### Calculated maximum atomic spin moment and defect formation energy of point defects in crystals that contain germanium

We ran LDA calculations in Quantum ESPRESSO 7.5 for 10 point defects in crystals that contain germanium and report their maximum atomic spin moment and defect formation energy in the following table.

```
crystal,crystal structure,defect,max. spin moment of an atom (μB),defect formation energy (eV)
GePbO4,Pmn2_1,"Ge vacancy, cell of 23 atoms",0.7,11.80
Si3GeO8,C2,"Si vacancy (site 2 of 2), cell of 23 atoms",0.7,16.44
Ge2SiN4,Pm,"Ge vacancy (site 3 of 4), cell of 27 atoms",0.7,9.77
Mg2TiGeO6,R3,"Ge vacancy, cell of 39 atoms",0.5,11.51
Ba3GeO5,I4/mcm,"Ba vacancy (8-fold site), cell of 35 atoms",0.4,7.46
Si5GeN8,I-4,"Si vacancy (site 2 of 2), cell of 27 atoms",0.4,11.14
Ge3N4,P6_3/m,"N interstitial, cell of 29 atoms",0.4,4.98
MgGeN2,Pna2_1,"Mg vacancy, cell of 31 atoms",0.3,7.08
Si2GeN4,Pm,"N vacancy (site 2 of 8), cell of 27 atoms",0.1,4.80
Mg2SiGeN4,Pc,"N vacancy (site 4 of 4), cell of 31 atoms",0.1,4.66
```

- As a rule, the defect formation energy tends to be higher where the maximum atomic spin moment is larger.
- Compare the Ge vacancy in Ge2SiN4 and the Ge vacancy in Mg2TiGeO6: the Ge vacancy in Ge2SiN4 has a larger maximum atomic spin moment, 0.7 μB against 0.5 μB, and still its defect formation energy of 9.77 eV is lower than the 11.51 eV of the Ge vacancy in Mg2TiGeO6.
- The Si vacancy in Si3GeO8 has the highest defect formation energy in the table, 16.44 eV, and the N vacancy in Mg2SiGeN4 the lowest, 4.66 eV.

The defect energies are given for neutral defects, with atoms exchanged with the pure elements.